Calculated volume per atom and density of crystals that contain cadmium

We calculated the volume per atom and density for 6 crystals that contain cadmium and collected the results in the table below. The method was CHGNet 0.3.0, and the program was the chgnet package. Unlike the other columns, the mean atomic mass needed no calculation. We worked it out from the formula.

| crystal | structure | volume per atom (Å³) | mean atomic mass (u) | density (g/cm³) |
|---|---|---|---|---|
| Zn2CdS3 | I-4m2 | 22.11 | 56.56 | 4.2 |
| MgCd2TeO6 | Fm-3m | 12.18 | 47.27 | 6.4 |
| Mg2ZnCd4HgTe8 | Imm2 | 34.97 | 111.56 | 5.3 |
| BaSrCdO3 | Imm2 | 18.19 | 64.23 | 5.9 |
| Cd5CoO6 | P3m1 | 16.25 | 59.75 | 6.1 |
| BaCd | CsCl type | 39.66 | 124.87 | 5.2 |

Looking down the density column, we found the largest value for MgCd2TeO6 (6.4 g/cm³) and the smallest for Zn2CdS3 (4.2 g/cm³). As a rule, a larger volume per atom went along with a lower density in this table. The rule was a tendency, and it had exceptions. The trend did not hold for every pair. Mg2ZnCd4HgTe8 had the larger volume per atom (34.97 Å³ against 22.11 Å³), yet its density (5.3 g/cm³) was higher than that of Zn2CdS3 (4.2 g/cm³). At first it may seem odd that Mg2ZnCd4HgTe8 was denser than Zn2CdS3 while taking up more volume per atom. The explanation was the mass of its atoms, which averaged 111.56 u, against 56.56 u for Zn2CdS3. Density is mean atomic mass divided by volume per atom, and here the mass won. The 3 crystals that contain oxygen had a mean density of 6.1 g/cm³. For the other crystals the mean was 4.9 g/cm³.